For 20 crystals that contain oxygen, the band gaps were obtained from PBEsol calculations carried out in CP2K 2026.2, and the results are compiled below. Structural relaxation was performed separately, using PBE, before the properties were computed. Mean atomic masses were obtained from the formulae rather than from the calculations.

<table>
<tr><th>crystal</th><th>band gap (eV)</th><th>mean atomic mass (u)</th></tr>
<tr><td>La2TiRuO6 (P4/mmm)</td><td>0.000</td><td>52.28</td></tr>
<tr><td>Rb2LiOs2O6 (R-3)</td><td>0.000</td><td>59.48</td></tr>
<tr><td>ZnCuSn2O4 (P4mm)</td><td>0.000</td><td>53.79</td></tr>
<tr><td>PtIrO4 (P-42_1m)</td><td>0.000</td><td>75.22</td></tr>
<tr><td>Ba2FeMoO6 (Fm-3m)</td><td>0.000</td><td>52.24</td></tr>
<tr><td>BaSrRu2O6 (P4/mmm)</td><td>0.000</td><td>52.31</td></tr>
<tr><td>TiIrO3 (R3c)</td><td>0.000</td><td>57.62</td></tr>
<tr><td>TaBiSb2O10 (Pm)</td><td>0.000</td><td>56.67</td></tr>
<tr><td>Fe3PO7 (R3m)</td><td>0.485</td><td>28.23</td></tr>
<tr><td>GeSn3O8 (Immm)</td><td>0.524</td><td>46.40</td></tr>
<tr><td>TiMn2SnO6 (R3)</td><td>0.865</td><td>37.24</td></tr>
<tr><td>Ga3InO6 (Cm)</td><td>1.439</td><td>42.00</td></tr>
<tr><td>Sr3ZrTi2O9 (P4/mmm)</td><td>1.726</td><td>39.59</td></tr>
<tr><td>Ti2N2O (Cmc2_1)</td><td>2.035</td><td>27.95</td></tr>
<tr><td>ScInO3 (P6_3/mmc)</td><td>2.063</td><td>41.55</td></tr>
<tr><td>Ge2N2O (Cmc2_1)</td><td>2.443</td><td>37.85</td></tr>
<tr><td>TiO2 (P3_221)</td><td>3.292</td><td>26.62</td></tr>
<tr><td>Sc2O3 (Ia-3)</td><td>3.801</td><td>27.58</td></tr>
<tr><td>HfO2 (P3_121)</td><td>4.463</td><td>70.16</td></tr>
<tr><td>SiO2 (C222_1)</td><td>5.352</td><td>20.03</td></tr>
</table>

Crystals with a higher mean atomic mass tend to show a smaller band gap. This tendency is not followed by HfO2 and Fe3PO7. Although the mean atomic mass of HfO2 is higher (70.16 u against 28.23 u), its band gap of 4.463 eV is larger than the 0.485 eV of Fe3PO7.